For 15 point defects in crystals that contain oxygen, we calculated the outward shift of the neighbours and maximum shift of a host atom with PET-OMat-S+D3(BJ) in UPET 0.3.1, and the results are collected in the table below.

| crystal | crystal structure | defect | mean outward shift of neighbours (Å) | max. shift of a host atom (Å) |
|---|---|---|---|---|
| Ba2LaTaO6 | Pmm2 | La-on-Ba antisite, cell of 30 atoms | −0.168 | 0.559 |
| HfZn2SnO6 | R3 | Hf vacancy, cell of 39 atoms | 0.131 | 0.484 |
| HfSn3O8 | C222 | Sn vacancy (site 2 of 2), cell of 35 atoms | 0.155 | 0.441 |
| Na2SeO4 | Fddd | Se vacancy, cell of 27 atoms | −0.379 | 0.380 |
| Hf2TiVO8 | P2/m | O vacancy (next to 1 Hf and 2 V), cell of 23 atoms | 0.183 | 0.284 |
| Rb3K3Au2O2 | P-4m2 | K-on-Rb antisite (site 1 of 2), cell of 30 atoms | −0.092 | 0.272 |
| SiGeO4 | Cc | Si-on-Ge antisite (site 1 of 2), cell of 24 atoms | −0.130 | 0.224 |
| BaSrTi2O6 | P4mm | O vacancy (site 1 of 4), cell of 29 atoms | 0.117 | 0.199 |
| TiSiO4 | Cmmm | Si-on-Ti antisite, −2% biaxial strain in the (001) plane, cell of 24 atoms | −0.107 | 0.137 |
| MgO | P6_3/mmc | Mg vacancy, cell of 31 atoms | 0.098 | 0.133 |
| HfSiGe2Sn4O16 | Fmmm | Sn vacancy (site 1 of 2), cell of 23 atoms | 0.043 | 0.119 |
| ZnAl2O4 | spinel | Zn vacancy, cell of 27 atoms | 0.085 | 0.092 |
| Ba3SrO4 | Pm-3m | O vacancy (next to 6 Ba), cell of 31 atoms | 0.079 | 0.079 |
| SrTiO3 | cubic perovskite | Sr vacancy, cell of 39 atoms | 0.070 | 0.070 |
| CuBiSeO | P4/nmm | Cu vacancy, cell of 31 atoms | −0.032 | 0.059 |

Within this set, the maximum shift of a host atom shows no evident dependence on the outward shift of the neighbours. Of the crystals in the table, 3 contain strontium. Their mean maximum shift of a host atom is 0.116 Å, whereas that of the others is 0.265 Å.